Calculated formation energy and volume per atom for crystals that contain tellurium

For 10 crystals that contain tellurium, the formation energy and volume per atom were calculated with PBEsol using VASP, and the results are collected in the table below. Unlike the other columns, the mean atomic mass is taken from the formula rather than from the calculations.

| crystal | structure | mean atomic mass (u) | formation energy (eV/atom) | volume per atom (Å³) |
|---|---|---|---|---|
| Mn2TeO | P-4m2 | 63 | -0.71 | 17.0 |
| LaGaTe2H2 | Pmm2 | 78 | -0.38 | 20.4 |
| Ge5Te2Se2S | Cm | 81 | -0.18 | 23.1 |
| Zn5TeSe4 | I-4m2 | 77 | -0.60 | 23.5 |
| Pb2TeSe5 | C2/c | 117 | -0.15 | 28.1 |
| Bi4TeSe3 | R-3m | 150 | -0.17 | 28.2 |
| Sn2Pb2TeSe3 | I4/mmm | 127 | -0.42 | 28.8 |
| ZnCd3Te3Se | Amm2 | 108 | -0.42 | 31.1 |
| Ca3PbTe4 | Pm-3m | 105 | -1.32 | 32.1 |
| Hg2Pb2TeSe3 | Fmm2 | 148 | -0.17 | 35.1 |

The volume per atom ranges from 17.0 Å³ for Mn2TeO up to 35.1 Å³ for Hg2Pb2TeSe3. The volume per atom and the mean atomic mass broadly rise together: entries whose volume per atom is larger mostly have a mean atomic mass that is higher too. An exception is Ca3PbTe4 compared with Bi4TeSe3: although the volume per atom of Ca3PbTe4 is larger (32.1 Å³ against 28.2 Å³), its mean atomic mass is lower (105 u against 150 u). Among the crystals that contain lead, 4 in all, the mean volume per atom comes to 31.0 Å³, whereas the other entries give a mean of 23.9 Å³.